# Results for selenium vacancies: outward shift of the neighbours and gap between filled and empty levels

The table below lists the outward shift of the neighbours and gap between filled and empty levels of 8 selenium vacancies. All values were calculated with rVV10 in the unnamed code.

| crystal | crystal structure | defect | mean outward shift of neighbours (Å) | gap between filled and empty levels (eV) |
|---|---|---|---|---|
| TiSnSe4 | P3m1 | Se vacancy (site 3 of 4), cell of 23 atoms | 0.023 | 0.00 |
| PtSn3Se8 | P-3m1 | Se vacancy (site 3 of 4), cell of 35 atoms | 0.003 | 0.00 |
| GeSb2Te3Se | R3m | Se vacancy, −1.5% biaxial strain in the (0001) plane, cell of 27 atoms | -0.070 | 0.12 |
| TeSe | P2 | Se vacancy (next to 1 Se and 1 Te), cell of 23 atoms | -0.090 | 0.00 |
| Sb6Te4Se4S | Cm | Se vacancy (3-fold site), cell of 29 atoms | -0.130 | 0.26 |
| Se | P3_121 | Se vacancy, +3% biaxial strain in the (0001) plane, cell of 26 atoms | -0.179 | 0.12 |
| Ge2Sn2Se3S | Pm | Se vacancy (site 3 of 6), cell of 31 atoms | -0.375 | 0.24 |
| Ge3SnTeSe3 | Pm | Se vacancy (next to 3 Ge), cell of 31 atoms | -0.420 | 0.48 |

In general, the outward shift of the neighbours tends to be smaller where the gap between filled and empty levels is larger. A counterexample is provided by the Se vacancy in GeSb2Te3Se and the Se vacancy in TeSe. With a gap between filled and empty levels of 0.12 eV, the Se vacancy in GeSb2Te3Se exceeds the 0.00 eV of the Se vacancy in TeSe in this respect, yet its outward shift of the neighbours is larger: -0.070 Å, as opposed to -0.090 Å for the Se vacancy in TeSe.

On average, the outward shift of the neighbours is -0.288 Å for the 3 crystals that contain germanium and -0.075 Å for the others. The values of the outward shift of the neighbours span the interval between -0.420 Å, found for the Se vacancy in Ge3SnTeSe3, and 0.023 Å, found for the Se vacancy in TiSnSe4.